**Results for crystals that contain oxygen: birefringence and bulk modulus**

Each row gives birefringence and bulk modulus for one of 8 crystals that contain oxygen. The values come from PBEsol calculations in VASP 6.6.1.

```
crystal            structure  birefringence, extraordinary less ordinary index  bulk modulus (GPa)
ZrHfSiGeO8               I-4                                            -0.040                 240
Rb2NbSbO6              Fm-3m                                             0.000                 174
SrSiO3      cubic perovskite                                             0.000                 220
MgZnGe2O6                 R3                                            -0.064                 179
Rb2MgC2O6               R-3m                                            -0.170                  52
KNaSb2O6                  R3                                            -0.210                  59
BPO4                     I-4                                             0.007                  56
Ba2NaClO6              Fm-3m                                             0.000                  94
```

Of all crystals listed, ZrHfSiGeO8 has the highest bulk modulus (240 GPa) and Rb2MgC2O6 the lowest (52 GPa). No clear link between the bulk modulus and the birefringence is seen here.

These calculations do not tell us whether each crystal can be made. Some of them exist only on paper.